## Calculated density of states near the Fermi level and maximum atomic spin moment of point defects in crystals that contain oxygen

This table covers 14 point defects in crystals that contain oxygen. Their density of states near the Fermi level and maximum atomic spin moment were calculated with PBE using SIESTA. Relaxed structures served as input, obtained beforehand with PBEsol.

```
crystal    crystal structure                                      defect  DOS within 0.4 eV of the Fermi level (states/eV per atom)  max. spin moment of an atom (μB)
LiMg6MnO8             P4/mmm                   H-doped, cell of 32 atoms                                                      0.073                              3.98
LiTi2O4                 Imm2                  Mo-doped, cell of 35 atoms                                                      0.207                              0.93
Sr2FeClO3             P4/nmm                                     16.7% N                                                      0.265                              3.59
Cr3WO8                  Cmmm  Cr vacancy (site 1 of 2), cell of 23 atoms                                                      0.271                              2.27
Sr2HfRuO6               I4/m                  Pb-doped, cell of 30 atoms                                                      0.287                              1.34
CoPtO2                  R-3m         Co-on-Pt antisite, cell of 28 atoms                                                      0.341                              1.31
CdNiO2                  R-3m                Ni vacancy, cell of 27 atoms                                                      0.346                              1.30
NbV2WO8                 Cmm2   V vacancy (site 1 of 2), cell of 23 atoms                                                      0.356                              1.47
CaIrO3                  Cmcm                  Ta-doped, cell of 30 atoms                                                      0.367                              0.49
CdNi2O4               I4_1/a                  Al-doped, cell of 28 atoms                                                      0.404                              0.92
Al2NiO4               spinel                  Cu-doped, cell of 28 atoms                                                      0.418                              1.67
VO2                 P4_2/mnm                  Sb-doped, cell of 24 atoms                                                      0.436                              1.26
AlFe2O4               spinel                  Pb-doped, cell of 28 atoms                                                      0.467                              3.84
Fe3Co3O8                R-3m                   V-doped, cell of 28 atoms                                                      0.726                              3.53
```

The maximum atomic spin moment gives little guide to the density of states near the Fermi level here.